Table: densities of crystals of two elements

Below are 12 crystals of two elements. Their densities come from calculations with PBEsol, run in VASP 6.6.1. The mean atomic mass follows from the formula alone. No calculation of the crystal is needed for it.

```
crystal            density (g/cm³)  mean atomic mass (u)
IrPb (NiAs type)             15.99                 199.7
AgPt3 (Cmmm)                 18.85                 173.3
AgAu (CsCl type)             15.00                 152.4
ZrPb (Pnma)                  10.39                 149.2
La2In (P6_3/mmc)              7.02                 130.9
VRe (CsCl type)              14.50                 118.6
InSe (CsCl type)              7.13                  96.9
KAg3 (Cu3Au type)             7.18                  90.7
TiGa2 (P6/mmm)                6.79                  62.4
Fe7Co (Im-3m)                 8.54                  56.2
In2O3 (C2/c)                  5.25                  55.5
Si3C (P2_1/m)                 2.65                  24.1
```

Of all the crystals here, AgPt3 has the highest density, with 18.85 g/cm³. The lowest density is found for Si3C, with 2.65 g/cm³. On the whole, a higher density goes with a higher mean atomic mass in this table. A few crystals may not follow this. Not every pair fits. Compare Fe7Co (density 8.54 g/cm³, mean atomic mass 56.2 u) with La2In (density 7.02 g/cm³, mean atomic mass 130.9 u). The density is higher for Fe7Co, and yet the mean atomic mass is lower. Why is La2In less dense than Fe7Co when its atoms are heavier? Its atoms take up more room, with 30.95 Å³ against 10.93 Å³. Density equals mean atomic mass divided by volume per atom, and here the volume wins. Averaged over the 3 crystals that contain silver, the density is 13.68 g/cm³. Averaged over all other crystals, it is 8.70 g/cm³.